Below are band gaps of 10 crystals that contain indium. None of the values is measured. They were computed in PySCF with LDA. Before these calculations, each structure was relaxed with PBEsol. The mean atomic mass column needs no calculation. The formula alone fixes it.

| crystal | mean atomic mass (u) | band gap (eV) |
|---|---|---|
| InAu3 (P-3m1) | 176.43 | 0.00 |
| InAgI2 (I4/mcm) | 119.12 | 0.37 |
| In4SbAsP2 (Pmm2) | 89.74 | 0.00 |
| In2AsP (P-4m2) | 83.88 | 0.00 |
| In3SbN2 (P3m1) | 82.37 | 0.00 |
| InP (zinc blende) | 72.90 | 0.41 |
| AlIn3AsP3 (P3m1) | 67.41 | 0.42 |
| InN (zinc blende) | 64.41 | 0.00 |
| ScInN2 (P4/mmm) | 46.95 | 0.50 |
| GaInO3 (R3c) | 46.51 | 1.59 |

The mean atomic mass and the band gap tend to move in opposite directions. Crystals with a higher mean atomic mass mostly have a smaller band gap. InAgI2 and In3SbN2 form an exception. InAgI2 has a higher mean atomic mass (119.12 u against 82.37 u). Its band gap is larger all the same (0.37 eV against 0.00 eV). ScInN2 and GaInO3 have nearly the same mean atomic mass: 46.95 u and 46.51 u. Their band gaps differ clearly: 0.50 eV and 1.59 eV. LDA band gaps usually come out smaller than measured ones.